This memo covers 8 films that contain oxygen. For each, band gap, electron affinity and mean nearest-neighbour distance were calculated with PBEsol, using the unnamed code.

| crystal | crystal structure | film | band gap (eV) | electron affinity (eV) | mean nearest-neighbour distance (Å) |
|---|---|---|---|---|---|
| TiGeO4(100) | Cmmm | 9.6 Å | 1.1 | 6.364 | 1.858 |
| GaInO3(10-11) | R-3 | 8.6 Å | 1.2 | 5.236 | 1.922 |
| ZnCdO2(11-20) | P3m1 | 13.5 Å | 0.5 | 5.185 | 1.989 |
| ScVO4(101) | I4_1/a | 13.2 Å | 2.5 | 4.048 | 1.780 |
| Al3GaO6(11-20) | R-3 | 4.9 Å | 3.4 | 3.992 | 1.784 |
| Mg2Zn2Se3O(11-20) | – | 8 Å, O at the surface | 1.7 | 3.720 | 2.177 |
| SrSO3(010) | P2_1/m | 13.1 Å | 3.8 | 2.016 | 1.739 |
| SrO2(100) | Cmcm | 12.9 Å | 2.5 | 1.571 | 1.809 |

Mg2Zn2Se3O(11-20) has the largest mean nearest-neighbour distance in the table, at 2.177 Å. SrSO3(010) has the smallest, at 1.739 Å. Crystals with a larger mean nearest-neighbour distance mostly have a smaller band gap. Mg2Zn2Se3O(11-20) and TiGeO4(100) do not fit. With 2.177 Å against 1.858 Å, Mg2Zn2Se3O(11-20) has the larger mean nearest-neighbour distance. Its band gap, 1.7 eV, is nonetheless larger than that of TiGeO4(100), 1.1 eV.